**Crystals that contain iron: density and mean nearest-neighbour distance**

The density and mean nearest-neighbour distance given here for 16 crystals that contain iron are calculated values (PBEsol, GPAW). Mean atomic masses were computed from the formula of each crystal and are not results of the calculations.

```
crystal	mean atomic mass (u)	density (g/cm³)	mean nearest-neighbour distance (Å)
Fe2TeSO8F2 (C2)	31	4.1	1.74
AlFe3Si (Pm-3m)	45	5.2	2.25
Ba3Fe2SeO5 (P4/mmm)	62	6.3	2.29
FeCo8Se3S5 (I4mm)	54	6.4	2.20
LiFe6Si3Ge (R3m)	45	6.4	2.39
Fe2AsI (P-6m2)	78	7.3	2.44
FeMoB2 (Pmc2_1)	43	7.9	1.99
Fe6SiGe2 (P-62m)	56	7.9	2.37
Fe2GeSn (P-6m2)	76	8.0	2.51
Ti2Fe4SnC (P4/mmm)	56	8.1	2.42
MnFe4Co3 (Pm)	57	8.5	2.42
Fe3Co2Ni (Cmmm)	57	8.6	2.43
FeCoSn2 (P6/mmm)	88	8.7	2.58
GaFe3Co4 (P4/mmm)	59	8.7	2.44
NbFe3 (Cu3Au type)	65	9.0	2.57
In6FeOs (Pmn2_1)	117	9.1	2.61
```

- With 9.1 g/cm³, the density of In6FeOs is the highest in the set. With 4.1 g/cm³, that of Fe2TeSO8F2 is the lowest.
- Crystals with a larger mean nearest-neighbour distance tend to have a higher density, although not without exception.
- Ba3Fe2SeO5 and FeMoB2 do not follow this trend. Ba3Fe2SeO5 has the larger mean nearest-neighbour distance (2.29 Å against 1.99 Å), but its density is lower (6.3 g/cm³ against 7.9 g/cm³).
- Likewise, the mean nearest-neighbour distance of Fe2AsI (2.44 Å) is larger than that of Ti2Fe4SnC (2.42 Å), while the density of Fe2AsI (7.3 g/cm³) is lower than that of Ti2Fe4SnC (8.1 g/cm³).
- With mean nearest-neighbour distance values of 2.39 Å and 2.42 Å, LiFe6Si3Ge and MnFe4Co3 are nearly identical in this respect, yet their density values, 6.4 g/cm³ and 8.5 g/cm³, differ clearly.